# Calculated mean nearest-neighbour distance and formation energy for crystals of space group Cmmm

The table below lists mean nearest-neighbour distance and formation energy for 11 crystals of space group Cmmm, calculated with vdW-DF-C09 in SIESTA 5.4.2. The mean atomic mass is not a calculated result. It follows from the formula.

| crystal | mean nearest-neighbour distance (Å) | formation energy (eV/atom) | mean atomic mass (u) |
|---|---|---|---|
| VFeO4 | 1.8716 | -2.13 | 28 |
| Ca4ZnCdN4 | 2.1308 | -1.00 | 39 |
| VGaO4 | 1.8798 | -2.29 | 31 |
| HfTi3N4 | 2.1355 | -2.23 | 47 |
| TiWO4 | 1.9717 | -2.72 | 49 |
| Al6CuPt3Ir2 | 2.6377 | -0.79 | 100 |
| VInO4 | 1.9105 | -2.10 | 38 |
| Al6CuPt3Rh2 | 2.6301 | -0.84 | 85 |
| Ba2SrNb3O9 | 2.1992 | -3.21 | 52 |
| Zr3HfN4 | 2.2613 | -2.26 | 64 |
| Al6Ni2CuPt3 | 2.5932 | -0.70 | 77 |

The table shows a tendency for mean nearest-neighbour distance to be larger where mean atomic mass is higher. The tendency does not hold for TiWO4 and Ca4ZnCdN4. With mean atomic mass values of 49 u and 39 u, the mean nearest-neighbour distance of TiWO4 is smaller: 1.9717 Å against 2.1308 Å. The largest mean nearest-neighbour distance in the table belongs to Al6CuPt3Ir2 at 2.6377 Å, the smallest to VFeO4 at 1.8716 Å. Some of these crystals exist only on paper. Calculations of this kind cannot show whether all of them can be made.